For this comparison I took 12 crystals that contain cadmium and calculated their volume per atom, minimum optical phonon frequency and elastic constant C33 with Stillinger-Weber, using LAMMPS.

| crystal | structure | volume per atom (Å³) | min. optical phonon at Γ (cm⁻¹) | C33 (GPa) |
|---|---|---|---|---|
| Cd4TeS3 | P3m1 | 26.9 | 50 | 107.5 |
| ZnCd3Te4 | P3m1 | 32.4 | 34 | 73.6 |
| Cd4Te2SeS | P3m1 | 29.9 | 42 | 90.3 |
| Cd3Hg2Te5 | R3m | 33.9 | 26 | 70.4 |
| Cd3Hg2Se3S2 | R3m | 26.6 | 35 | 101.8 |
| Cd4HgTe5 | R3m | 33.9 | 27 | 72.2 |
| Cd3SeS2 | P3m1 | 25.8 | 70 | 115.2 |
| ZnCd3Te3Se | R3m | 30.9 | 38 | 79.6 |
| CdZnS2 | R3m | 22.2 | 98 | 135.3 |
| Zn4Cd4Te7Se | P3m1 | 30.2 | 57 | 83.2 |
| CdTe | P6_422 | 32.1 | 22 | 72.6 |
| Zn2Cd2HgS5 | R3m | 22.7 | 45 | 130.5 |

The elastic constant C33 and the minimum optical phonon frequency largely move in step: the higher the one, the higher the other, as a rule. The rule does not hold for Cd3Hg2Se3S2 compared with Zn4Cd4Te7Se. Its elastic constant C33 is higher (101.8 GPa versus 83.2 GPa), but its minimum optical phonon frequency is lower (35 cm⁻¹ versus 57 cm⁻¹). If I separate the 8 crystals that contain tellurium from the others, their mean minimum optical phonon frequency comes to 37 cm⁻¹, compared with 62 cm⁻¹. Of all the crystals in the table, CdZnS2 has the highest minimum optical phonon frequency, 98 cm⁻¹. The lowest minimum optical phonon frequency, 22 cm⁻¹, belongs to CdTe.